Calculated change in volume per atom and distance to the site's neighbours for point defects in crystals that contain nickel

For 17 point defects in crystals that contain nickel, the change in volume per atom and distance to the site's neighbours were calculated with PET-OMAD-S using UPET 0.3.1. The values are given below.

```
crystal        crystal structure                                           defect  change in volume (%)  mean distance to neighbours (Å)
Al3GaNi4                  P4/mmm                                         16.7% In                   3.6                            2.602
Co2NiS4                   spinel                       Pt-doped, cell of 28 atoms                   2.3                            2.349
Al3Ni2                      R-3m                                           25% Cu                   1.4                            2.633
Ni7Si4                     P-6m2                                         8.33% Ga                   0.8                            2.470
Ti2Al2NiCu2Ir              P-4m2                       Zn-doped, cell of 32 atoms                   0.5                            2.594
Ni2B                      I4/mcm                        N-doped, cell of 24 atoms                   0.4                            2.144
Hf2NiPtGe2                   R3m                       Al-doped, cell of 24 atoms                   0.3                            2.568
NiCuAgSn                   F-43m                       Sb-doped, cell of 32 atoms                   0.3                            2.652
AlNiCuAg                   F-43m                       Ge-doped, cell of 32 atoms                   0.2                            2.542
TiCo2NiSi5                  Imm2                        W-doped, cell of 36 atoms                   0.0                            2.573
Al3NiCu                     P3m1                                           25% Co                  −0.2                            2.524
Al3Ni                       Pmmm                       Zn-doped, cell of 32 atoms                  −0.4                            2.706
TaNi2                     I4/mmm                                         11.1% Ti                  −0.6                            2.564
Ni2RuSi6                   P-3m1                                           25% Fe                  −0.6                            2.309
Ni3Au3Sn2                   R-3m                                         8.33% Zn                  −0.9                            2.633
Ni2AgSn                     R-3m  25% Cu, +1.6% biaxial strain in the (111) plane                  −0.9                            2.556
ZrNi2Si2                  I4/mmm                       Ti-doped, cell of 25 atoms                  −1.1                            2.946
```

Within this table, change in volume per atom cannot be predicted from distance to the site's neighbours in any evident way. A pair with nearly identical distance to the site's neighbours is Al3GaNi4 with 16.7% In and Ni3Au3Sn2 with 8.33% Zn, at 2.602 Å and 2.633 Å. Their values of change in volume per atom, 3.6 % and −0.9 %, are quite different. The largest change in volume per atom in the table is found for Al3GaNi4 with 16.7% In (3.6 %), and the smallest change in volume per atom for Ti-doped ZrNi2Si2 (−1.1 %).